For 8 selenium vacancies, the gap between filled and empty levels and defect formation energy given below were calculated with r2SCAN using GPAW.

| crystal | crystal structure | defect | gap between filled and empty levels (eV) | defect formation energy (eV) |
|---|---|---|---|---|
| Mg2SeS | Cm | Se vacancy (site 2 of 3), cell of 35 atoms | 2.267 | 4.38 |
| Zn5HgSe6 | Pm | Se vacancy (site 3 of 6), cell of 23 atoms | 1.117 | 4.18 |
| NaGaSe2 | I4/mcm | Se vacancy, cell of 31 atoms | 1.619 | 2.83 |
| NaCuSe | P4/nmm | Se vacancy, cell of 23 atoms | 1.082 | 2.79 |
| Ga2Se3 | Cc | Se vacancy (site 1 of 3), cell of 29 atoms | 1.748 | 2.77 |
| GaCd2AgSe4 | Pmn2_1 | Se vacancy (site 2 of 3), cell of 31 atoms | 1.255 | 2.70 |
| Pt2SnSe3S3 | – | Se vacancy (site 3 of 3), sheet, cell of 26 atoms | 0.436 | 2.05 |
| K2Se3 | Cmc2_1 | Se vacancy (5-fold site), cell of 29 atoms | 0.800 | -0.67 |

The gap between filled and empty levels ranges from 0.436 eV for the Se vacancy in Pt2SnSe3S3 to 2.267 eV for the Se vacancy in Mg2SeS. Comparing any two crystals, the one with the higher defect formation energy usually has the larger gap between filled and empty levels too. The tendency does not hold for the Se vacancy in Zn5HgSe6 and the Se vacancy in Ga2Se3. Although the Se vacancy in Zn5HgSe6 has the higher defect formation energy, 4.18 eV compared with 2.77 eV, its gap between filled and empty levels of 1.117 eV is smaller than the 1.748 eV of the Se vacancy in Ga2Se3. A second case of this kind involves the Se vacancy in NaCuSe and the Se vacancy in GaCd2AgSe4. Here the Se vacancy in NaCuSe has the higher defect formation energy (2.79 eV versus 2.70 eV), and still the gap between filled and empty levels of the Se vacancy in NaCuSe, 1.082 eV, is smaller than that of the Se vacancy in GaCd2AgSe4, 1.255 eV. The defects are neutral, and their energies refer to atoms exchanged with the pure elements.